Calculated work function and density of states near the Fermi level of films with (010) faces

Calculations with PBEsol in CP2K supply the work function and density of states near the Fermi level of 10 films with (010) faces, and these values make up the table below. It should be mentioned that the crystal structures had been relaxed with r2SCAN before these values were calculated.

| crystal | crystal structure | film | work function (eV) | DOS within 0.2 eV of the Fermi level (states/eV per atom) |
|---|---|---|---|---|
| TaWMo3(010) | Cm | 6.7 Å | 4.669 | 1.0 |
| PdIrGe2(010) | Pmc2_1 | 12.4 Å | 4.454 | 0.2 |
| Ti2WMoC4(010) | C2/m | 4.6 Å | 4.372 | 0.5 |
| NiPdGe2(010) | Pmc2_1 | 12.0 Å | 4.312 | 0.5 |
| HfTa2NbC4(010) | C2/m | 6.3 Å | 4.181 | 0.4 |
| HfTiSi2(010) | P2_1/m | 5.5 Å | 4.030 | 0.5 |
| HfTiC(010) | Cmmm | 3.8 Å | 3.820 | 1.1 |
| La5As4P(010) | Immm | 6.1 Å | 3.530 | 0.0 |
| Hf4CN3(010) | C2/m | 8.0 Å | 3.377 | 0.5 |
| ZrHfTiN3(010) | Imm2 | 6.7 Å | 2.470 | 0.4 |

The density of states near the Fermi level ranges from 0.0 states/eV per atom for La5As4P(010) to 1.1 states/eV per atom for HfTiC(010). No clear tendency links the work function with the density of states near the Fermi level in this set of crystals.